The table below lists the lattice parameter a and density of 19 crystals with the rock-salt structure, all calculated with revPBE in SIESTA.

```
crystal   a (Å)  density (g/cm³)
NiS      4.7525            5.616
InN      4.7621            7.923
ZrN      4.6174            7.100
LaBi     6.7132            7.638
TiSi     5.1270            3.743
ZrC      4.7280            6.488
LaAs     6.2364            5.856
TaC      4.4906           14.153
SiGe     5.3050            4.481
HgS      5.5570            9.005
NbN      4.4428            8.098
ZnS      5.1789            4.660
LaP      6.0950            4.983
HfC      4.6745           12.388
TiC      4.3555            4.813
ScN      4.5365            4.195
LaN      5.3514            6.627
HgO      4.9558           11.819
TiN      4.2748            5.261
```

Knowing the density of a crystal here tells us little about its lattice parameter a. The 4 crystals that contain carbon have a mean density of 9.460 g/cm³, the others a mean of 6.467 g/cm³. Of the crystals listed, TaC has the highest density (14.153 g/cm³) and TiSi the lowest (3.743 g/cm³). Down the group the density does not move monotonically: LaN 6.627 g/cm³, LaP 4.983 g/cm³, LaAs 5.856 g/cm³.